Maximum zone-centre phonon frequency without LO shift, band gap, formation energy and density of crystals that contain palladium

The following values of the maximum zone-centre phonon frequency without LO shift, band gap, formation energy and density refer to 7 crystals that contain palladium and were obtained from vdW-DF-cx calculations performed with SIESTA 5.4.2.

| crystal | max. phonon at Γ, no LO shift (cm⁻¹) | band gap (eV) | formation energy (eV/atom) | density (g/cm³) |
|---|---|---|---|---|
| ScPdAs (half-Heusler) | 227.04 | 0.475 | -1.047 | 6.641 |
| ScPdP (half-Heusler) | 265.00 | 0.581 | -1.069 | 5.726 |
| LiTiAlPd (F-43m) | 453.82 | 0.782 | -0.555 | 5.432 |
| LiZrAlPd (F-43m) | 419.60 | 0.792 | -0.614 | 6.044 |
| PdAs2 (I4/mmm) | 178.05 | 0.000 | -0.058 | 8.005 |
| AgAuPd2 (C2/m) | 207.74 | 0.000 | -0.053 | 13.598 |
| LiHfAlPd (F-43m) | 426.86 | 0.743 | -0.570 | 8.473 |

For most pairs of crystals in the table, the one with the higher maximum zone-centre phonon frequency without LO shift also has the larger band gap. LiTiAlPd and LiZrAlPd illustrate that the relation is not strict: LiTiAlPd has the higher maximum zone-centre phonon frequency without LO shift of the two (453.82 cm⁻¹ against 419.60 cm⁻¹), yet the smaller band gap (0.782 eV against 0.792 eV). For the subset of 3 crystals that contain lithium, the average maximum zone-centre phonon frequency without LO shift amounts to 433.43 cm⁻¹, whereas the other crystals give an average of 219.46 cm⁻¹.